The table below gives the calculated volume per atom and density of 19 crystals that contain silicon, obtained with PBE in VASP 6.6.1. Unlike the other columns, the mean atomic mass comes straight from the formula rather than from the calculations.

```
crystal   structure  mean atomic mass (u)  volume per atom (Å³)  density (g/cm³)
SiBr5        P6/mmm                    71                  40.1            2.948
Ni4Si3           Cm                    46                  12.4            6.093
NiSi           R-3m                    43                  11.6            6.233
GaSi3S2       P-3m1                    36                  17.6            3.420
K3Si4         Pm-3m                    33                  32.9            1.654
Si2B3         Pm-3m                    18                  12.7            2.313
SiTe       wurtzite                    78                  31.8            4.067
Hf2Si3       P4/mmm                    88                  20.2            7.247
Sc4Si           P-1                    42                  21.9            3.156
CdSi3        P4/mmm                    49                  17.3            4.714
TiNi3Si4       Pmm2                    42                  12.9            5.424
Si3S2         Pm-3m                    30                  21.2            2.324
Ga4Si         P-3m1                    61                  18.5            5.517
Si5As3        P-31m                    46                  22.3            3.403
Si3B4         Pm-3m                    18                  10.2            2.969
Al2SiF2    P6_3/mmc                    24                  13.7            2.904
Cu4Si3        P-43m                    48                  15.8            5.078
SiO2         I4_122                    20                  15.2            2.186
Ti3Pd2Si     P6/mmm                    64                  18.8            5.656
```

In most cases a crystal with a higher mean atomic mass also has a higher density. Not every pair fits. SiBr5 has a mean atomic mass of 71 u and TiNi3Si4 one of 42 u, yet the density of SiBr5 (2.948 g/cm³) is lower than that of TiNi3Si4 (5.424 g/cm³).

The lower density of SiBr5 comes from the room its atoms occupy, 40.1 Å³ per atom against 12.9 Å³ for TiNi3Si4, which outweighs their greater mass. Likewise, SiTe has a higher mean atomic mass than NiSi (78 u and 43 u respectively), although the density of SiTe, 4.067 g/cm³, is lower than that of NiSi, 6.233 g/cm³. SiTe has heavier atoms than NiSi, but at 31.8 Å³ per atom against 11.6 Å³ they are spread out enough to make it the less dense crystal. Averaged over the 3 crystals that contain nickel, the density is 5.917 g/cm³. For the others it is 3.722 g/cm³.

The densities here may be slightly low, since PBE usually gives volumes slightly larger than measured.